## Calculated Drude plasma energy, basal-plane product of resistivity and mean free path and formation energy for crystals of space group I4/mmm

For 9 crystals of space group I4/mmm, Drude plasma energy, basal-plane product of resistivity and mean free path and formation energy were calculated with PBEsol using VASP. The results are given below.

| crystal | Drude plasma energy (eV) | basal-plane product of resistivity and mean free path (×10⁻¹⁶ Ω m²) | formation energy (eV/atom) |
|---|---|---|---|
| BaRu2As2 | 3.0 | 24.4 | -0.70 |
| NbNi2Si2 | 3.6 | 16.3 | -0.66 |
| LaMo2B2 | 4.1 | 14.7 | -0.10 |
| LaNi2Ge2 | 4.5 | 13.0 | -0.73 |
| YPd2B2C | 5.1 | 10.8 | -0.54 |
| Ti2InCu | 5.3 | 5.6 | -0.13 |
| Mn2NiPd | 5.8 | 13.4 | 0.03 |
| NiCu2Ag | 5.9 | 10.1 | 0.12 |
| Hf3CN2 | 6.9 | 8.6 | -1.71 |

A higher Drude plasma energy is mostly accompanied by a smaller basal-plane product of resistivity and mean free path. The tendency does not hold for Mn2NiPd compared with YPd2B2C. Although the Drude plasma energy of Mn2NiPd is higher (5.8 eV against 5.1 eV), its basal-plane product of resistivity and mean free path, 13.4 ×10⁻¹⁶ Ω m², is larger than the 10.8 ×10⁻¹⁶ Ω m² of YPd2B2C.